**Calculated change in volume per atom and distance to the site's neighbours of point defects in crystals that contain titanium**

Calculations with PET-OMAD-S in UPET gave the change in volume per atom and distance to the site's neighbours of the 14 point defects in crystals that contain titanium shown below.

| crystal | crystal structure | defect | change in volume (%) | mean distance to neighbours (Å) |
|---|---|---|---|---|
| TiSi2 | Fddd | Ta-doped, cell of 36 atoms | 0.4 | 2.684 |
| TiVMo2N4 | P-3m1 | 6.25% O | 0.3 | 2.188 |
| SrTiO3 | Imma | 16.7% F | 2.7 | 2.128 |
| TiTaSi4 | Amm2 | Sn-doped, cell of 30 atoms | 3.0 | 2.798 |
| TiTaAl6 | P4/mmm | Hf-doped, cell of 32 atoms | 1.1 | 2.850 |
| BaTiO3 | Amm2 | 5.56% Cl, +0.5% biaxial strain in the (001) plane | 1.6 | 2.409 |
| Hf2Ti2C3N | R3m | 8.33% B | 0.7 | 2.258 |
| Ti3Co3SiGe2 | P-6 | Al-doped, cell of 27 atoms | 0.2 | 2.489 |
| TiSiGe | Imm2 | 20% Al | 0.1 | 2.762 |
| ZrTiAs2 | P-6m2 | Sn-doped, cell of 32 atoms | 1.3 | 2.863 |
| TiWPC | R3m | O-doped, cell of 28 atoms | −0.7 | 2.511 |
| Ti3Ga4Mo3 | Amm2 | 25% Si | −1.4 | 2.545 |
| TiNbAlC | P-3m1 | 12.5% Zr | 1.1 | 2.231 |
| TiSi | Pnma | Sb-doped, cell of 32 atoms | 2.2 | 2.684 |

The change in volume per atom ranges from −1.4 % for Ti3Ga4Mo3 with 25% Si to 3.0 % for Sn-doped TiTaSi4. Knowing the distance to the site's neighbours of a crystal in this table says little about its change in volume per atom.